### Table of effective electron mass and density for crystals of space group R-3m

Calculations with r2SCAN in GPAW 26.7.0 provided the effective electron mass and density of the 10 crystals of space group R-3m in the table.

| crystal | electron mass (mₑ) | density (g/cm³) |
|---|---|---|
| Li2HCl | 0.480 | 1.6 |
| K4CdAs2 | 0.258 | 2.6 |
| CsNaCl2 | 0.433 | 3.0 |
| Cs4HgP2 | 0.325 | 4.1 |
| MgGeO2 | 0.526 | 4.7 |
| YCuO2 | 0.671 | 5.0 |
| NaCoO2 | 1.171 | 5.1 |
| LaTlS2 | 1.090 | 5.8 |
| CsBiF4 | 1.258 | 5.8 |
| CuRhO2 | 0.554 | 6.9 |

In general, the effective electron mass is larger where the density is higher. CuRhO2 and NaCoO2 do not follow this trend. CuRhO2 has the higher density (6.9 g/cm³ against 5.1 g/cm³), but its effective electron mass is smaller (0.554 mₑ against 1.171 mₑ).